For 10 crystals of three elements, the table gives the mean nearest-neighbour distance and density as calculated with PBE in GPAW 26.7.0. Unlike the other columns, the mean atomic mass is not calculated but taken from the formula.

```
crystal             mean nearest-neighbour distance (Å)  mean atomic mass (u)  density (g/cm³)
AlOs2W (Heusler)                                 2.6671                   148            16.81
Ni2AuSn (Heusler)                                2.6876                   108            12.03
InAgBi2 (Immm)                                   3.0111                   160             9.34
TlCuSe2 (I-42d)                                  2.5182                   106             6.63
Zr2TiO6 (Immm)                                   2.1367                    36             5.71
Ga2NiTe4 (P-42m)                                 2.5514                   101             5.70
V4P2C (P-62m)                                    2.1374                    40             5.52
CoNiSi4 (I4_1/amd)                               2.3273                    38             4.87
Ga3AlAs4 (Pmm2)                                  2.4896                    67             4.66
YCuS2 (I-42d)                                    2.4306                    54             3.83
```

A higher mean atomic mass mostly goes with a larger mean nearest-neighbour distance in this table. Compare AlOs2W with Ni2AuSn. The mean atomic mass of AlOs2W is higher (148 u against 108 u), while its mean nearest-neighbour distance is smaller (2.6671 Å against 2.6876 Å). InAgBi2 has the largest mean nearest-neighbour distance in the table, 3.0111 Å, and Zr2TiO6 the smallest, 2.1367 Å.